**Calculated values of lattice parameter a and formation energy for a set of crystals of space group R3 that contain selenium**

This table collects 14 crystals of space group R3 that contain selenium. Their lattice parameter a and formation energy were calculated with VASP at the rev-vdW-DF2 level. The mean atomic mass is not a calculated result. It follows directly from the formula.

| crystal | mean atomic mass (u) | a (Å) | formation energy (eV/atom) |
|---|---|---|---|
| TiPtMoSe6 | 90 | 6.1261 | -0.536 |
| Hf3Se5S | 107 | 6.4310 | -1.411 |
| Ni2P2Se3S3 | 51 | 5.9696 | -0.232 |
| ZrHfPtSe6 | 104 | 6.3344 | -0.958 |
| Ni2Sb2Se3S3 | 69 | 6.2321 | -0.226 |
| Co2P2Se3S3 | 51 | 5.9950 | -0.291 |
| ZrPtSnSe6 | 98 | 6.5156 | -0.616 |
| ZrPtMoSe6 | 95 | 6.2298 | -0.600 |
| Pt3Te4Se2 | 139 | 6.8940 | -0.365 |
| Ni2Bi2Se3S3 | 87 | 6.3400 | -0.270 |
| Mn2P2Se3S3 | 50 | 6.1757 | -0.340 |
| HfPtMoSe6 | 105 | 6.2097 | -0.583 |
| ZrTiPtSe6 | 90 | 6.2270 | -0.900 |
| PtMoSnSe6 | 98 | 6.6440 | -0.326 |

The lattice parameter a spans from 5.9696 Å for Ni2P2Se3S3 up to 6.8940 Å for Pt3Te4Se2. As a rule of thumb for this set, the larger the lattice parameter a, the higher the mean atomic mass, with some exceptions. One exception is Ni2Bi2Se3S3. Its lattice parameter a is larger than that of HfPtMoSe6 (6.3400 Å against 6.2097 Å), yet its mean atomic mass is lower (87 u against 105 u). For Ni2Sb2Se3S3 and HfPtMoSe6 the lattice parameter a is almost the same (6.2321 Å versus 6.2097 Å), yet the mean atomic mass of Ni2Sb2Se3S3 is 69 u and that of HfPtMoSe6 is 105 u.

Calculations of this kind do not show whether all of these crystals can actually be made, and some of them exist only on paper.